This table lists the net spin moment per atom, formation energy and density of states near the Fermi level of 9 crystals of space group Fm-3m, which I calculated with PBEsol in VASP. Unlike the other columns, the mean atomic mass needs no calculation beyond the formula.

```
crystal     net moment per atom (μB)  formation energy (eV/atom)  mean atomic mass (u)  DOS within 0.2 eV of the Fermi level (states/eV per atom)
TiSnH6                         0.236                      0.3639                  21.6                                                       0.85
K2MnCuF6                       0.400                     −2.3731                  31.1                                                       0.17
Ca2FeTeO6                      0.409                     −1.9110                  36.0                                                       0.36
Sr2FeNiO6                      0.428                     −1.8837                  38.6                                                       0.44
La2FeSnS6                      0.171                     −1.0252                  64.5                                                       0.61
Ba2TaRuO6                      0.099                     −2.5718                  65.3                                                       0.35
VInTl2F6                       0.200                     −2.1372                  68.9                                                       0.75
Cs2DyCuCl6                     0.500                     −1.8471                  70.5                                                       0.77
CoWPb2O6                       0.300                     −1.5200                  75.3                                                       0.44
```

The formation energy and the net spin moment per atom appear unrelated in this set of crystals. The net spin moment per atom is largest for Cs2DyCuCl6, at 0.500 μB, and smallest for Ba2TaRuO6, at 0.099 μB.